The distance to the site's neighbours and gap between filled and empty levels of point defects in crystals that contain hydrogen

This table covers 15 point defects in crystals that contain hydrogen. For each, the distance to the site's neighbours and gap between filled and empty levels were computed with PBE. VASP was used.

| crystal | crystal structure | defect | mean distance to neighbours (Å) | gap between filled and empty levels (eV) |
|---|---|---|---|---|
| BaAlSiH | P3m1 | Zn-doped, +0.5% biaxial strain in the (0001) plane, cell of 36 atoms | 1.76 | 0.000 |
| InHO2 | Pmn2_1 | Zr-doped, cell of 32 atoms | 2.16 | 0.000 |
| SrGaSnH | P3m1 | Bi-doped, cell of 36 atoms | 2.82 | 0.000 |
| K2LiAlH6 | R-3m | Pt-doped, cell of 40 atoms | 1.78 | 0.000 |
| SrLiTiH6 | F-43m | Cd-doped, cell of 36 atoms | 1.98 | 0.000 |
| NaTeHO4 | P2_1/c | Hg-doped, cell of 28 atoms | 2.46 | 0.000 |
| FeH4Cl2O2 | C2/m | 12.5% N | 1.02 | 0.023 |
| InHF2 | P4/mmm | 12.5% O | 2.15 | 0.089 |
| Na2HCl | C2/m | O-doped, +0.5% biaxial strain in the (10-10) plane, cell of 36 atoms | 2.52 | 0.159 |
| MgZnH4O4 | – | Cu-doped, sheet, cell of 40 atoms | 2.15 | 0.995 |
| NaH2N | Fddd | C-doped, cell of 32 atoms | 1.12 | 1.368 |
| RbNaH2 | P4/mmm | K-doped, cell of 32 atoms | 2.71 | 2.127 |
| RbKH2 | R-3m | Na-doped, cell of 28 atoms | 2.72 | 3.080 |
| Sc2H3F3 | R32 | Cl-doped, cell of 32 atoms | 2.49 | 3.224 |
| Na5H7Se4O18 | P-1 | S-doped, cell of 34 atoms | 1.50 | 3.599 |

The distance to the site's neighbours and the gap between filled and empty levels are not related in any clear way here.